For 10 crystals of two elements, the minimum direct gap and volume per atom were calculated with LDA+U, using VASP. The values are given in the table below. Unlike the other columns, the mean atomic mass was not calculated but derived from the formula.

```
crystal  structure  minimum direct gap (eV)  mean atomic mass (u)  volume per atom (Å³)
TiO2        P3_121                     3.88                 26.62                  20.2
FeSe2         Pnnm                     1.44                 71.26                  15.9
La2O3        P-3m1                     3.80                 65.16                  15.6
Y2O3         P-3m1                     4.65                 45.16                  12.9
HfO2      P4_2/mnm                     3.87                 70.16                  12.1
In2O3        P-3m1                     0.89                 55.53                  12.0
TiO2      I4_1/amd                     2.92                 26.62                  11.4
TiO2      fluorite                     2.33                 26.62                   9.2
MgO      rock salt                     5.04                 20.15                   9.0
SiO2      P4_2/mnm                     5.67                 20.03                   7.7
```

The largest volume per atom in the table is found for TiO2 (P3_121) (20.2 Å³), the smallest for SiO2 (7.7 Å³). As a rule, the crystals with the higher mean atomic mass are also those with the larger volume per atom. An exception is found in HfO2 and TiO2 (P3_121): HfO2 has the higher mean atomic mass of the two (70.16 u against 26.62 u), yet its volume per atom is smaller than that of TiO2 (P3_121) (12.1 Å³ against 20.2 Å³).